Cadmium-doped crystals and their substitution energy, change in volume per atom and distance to the site's neighbours

Here we look at 7 cadmium-doped crystals. For each one, r2SCAN calculations in the unnamed plane-wave code gave the substitution energy, change in volume per atom and distance to the site's neighbours shown in the table.

| crystal | crystal structure | defect | substitution energy (eV) | change in volume (%) | mean distance to neighbours (Å) |
|---|---|---|---|---|---|
| ScAl | R-3m | Cd-doped, +4.5% biaxial strain in the (111) plane, cell of 32 atoms | 0.14 | 0.31 | 3.017 |
| In2SnTe | I-42d | Cd-doped, cell of 32 atoms | 0.51 | -0.81 | 2.850 |
| ZnO | zinc blende | Cd-doped, cell of 32 atoms | 1.10 | 2.00 | 2.169 |
| Zn3GaInO6 | R3m | Cd-doped, cell of 44 atoms | 3.09 | 0.29 | 2.257 |
| YSc3Al2N6 | C2 | Cd-doped, cell of 36 atoms | 4.28 | 1.59 | 2.367 |
| AlAgO2 | Pna2_1 | Cd-doped, cell of 32 atoms | 7.28 | 2.68 | 2.152 |
| BaTiO3 | Amm2 | Cd-doped, cell of 40 atoms | 9.86 | 2.47 | 2.206 |

- As a rule, the larger the change in volume per atom, the higher the substitution energy, though not without exceptions.
- Cd-doped In2SnTe and Cd-doped ScAl break the rule: Cd-doped ScAl has a larger change in volume per atom (0.31 % against -0.81 %) and still a lower substitution energy (0.14 eV against 0.51 eV).
- Averaged over the 4 crystals that contain oxygen, the substitution energy is 5.33 eV. The remaining crystals average 1.64 eV.
- Among these crystals, Cd-doped ScAl has the lowest substitution energy (0.14 eV) and Cd-doped BaTiO3 the highest (9.86 eV).

Each defect is neutral, and any atom added or removed comes from or goes to the pure element.